Crystals with the hcp structure compared by Fermi velocity and lattice parameter c

Here we compare 7 crystals with the hcp structure. For each one the table gives the Fermi velocity and lattice parameter c. The values come from HSE06 calculations in the unnamed plane-wave code.

| crystal | mean Fermi velocity (×10⁵ m/s) | c (Å) |
|---|---|---|
| Ti | 4.2 | 4.638 |
| Rh | 5.0 | 4.354 |
| Nb | 5.6 | 5.219 |
| Ir | 6.8 | 4.411 |
| Ru | 8.1 | 4.224 |
| Cu | 13.0 | 4.242 |
| In | 15.2 | 5.447 |

Compare the Fermi velocity with the lattice parameter c. No clear trend links them in this set.